Computed values of elastic constant C11, mean nearest-neighbour distance, density and band gap for crystals that contain silicon

The table lists the elastic constant C11, mean nearest-neighbour distance, density and band gap of 7 crystals that contain silicon, calculated with PBE in ABINIT.

```
crystal,structure,C11 (GPa),mean nearest-neighbour distance (Å),density (g/cm³),band gap (eV)
BaSi2,P4_332,83.39,2.7770,4.149,0.000
Si7Sn,P-43m,133.42,2.4133,2.960,0.201
Si3Ge5,P-43m,125.40,2.4358,4.147,0.256
SiGe,P-6m2,154.38,2.3991,3.810,0.325
Si3C5,P-43m,453.87,1.7451,3.233,1.385
SiC,wurtzite,496.20,1.8933,3.169,2.312
Mg4SiSnO8,F-43m,228.57,1.8863,4.119,3.002
```

Of the crystals listed, SiC has the highest elastic constant C11 (496.20 GPa) and BaSi2 the lowest (83.39 GPa). The mean nearest-neighbour distance tends to fall as the elastic constant C11 rises across the table. SiC and Si3C5 are one exception. SiC has the higher elastic constant C11 of the two, 496.20 GPa compared with 453.87 GPa, while its mean nearest-neighbour distance, 1.8933 Å, is larger than that of Si3C5, 1.7451 Å.